This section reports the density of states near the Fermi level, Poisson's ratio, Young's modulus and electron mean free path at 300 K of 13 crystals of space group Fmm2. The values were computed at the PBEsol level using the unnamed code.

| crystal | DOS within 0.2 eV of the Fermi level (states/eV per atom) | Poisson's ratio | Young's modulus (GPa) | electron mean free path at 300 K (nm) |
|---|---|---|---|---|
| ZrHfTa2Si2 | 0.540 | 0.226 | 297 | 5.6 |
| Ti3MoSi2 | 0.761 | 0.228 | 285 | 3.5 |
| Zr3MoSi2 | 0.626 | 0.231 | 253 | 4.2 |
| Zr3WSi2 | 0.590 | 0.234 | 263 | 4.6 |
| HfTa3Si2 | 0.565 | 0.239 | 322 | 4.6 |
| ZrTa3Si2 | 0.586 | 0.240 | 313 | 4.6 |
| TiTa3Si2 | 0.610 | 0.241 | 324 | 4.4 |
| ZrTa2NbSi2 | 0.619 | 0.242 | 301 | 4.6 |
| ZrTa2MoSi2 | 0.629 | 0.273 | 279 | 4.6 |
| V3MoSi2 | 1.059 | 0.279 | 285 | 2.0 |
| Ta3NbSi2 | 0.591 | 0.280 | 293 | 5.0 |
| V3WSi2 | 1.026 | 0.282 | 292 | 2.0 |
| Ta3MoSi2 | 0.789 | 0.291 | 292 | 2.7 |

The density of states near the Fermi level ranges from 0.540 states/eV per atom for ZrHfTa2Si2 to 1.059 states/eV per atom for V3MoSi2. The density of states near the Fermi level and the electron mean free path at 300 K tend to move in opposite directions. The tendency does not hold for ZrTa2MoSi2 and TiTa3Si2: ZrTa2MoSi2 has the higher density of states near the Fermi level, 0.629 states/eV per atom against 0.610 states/eV per atom, but a longer electron mean free path at 300 K, 4.6 nm against 4.4 nm. Down the group, the density of states near the Fermi level falls at each step: TiTa3Si2 0.610 states/eV per atom, ZrTa3Si2 0.586 states/eV per atom, HfTa3Si2 0.565 states/eV per atom.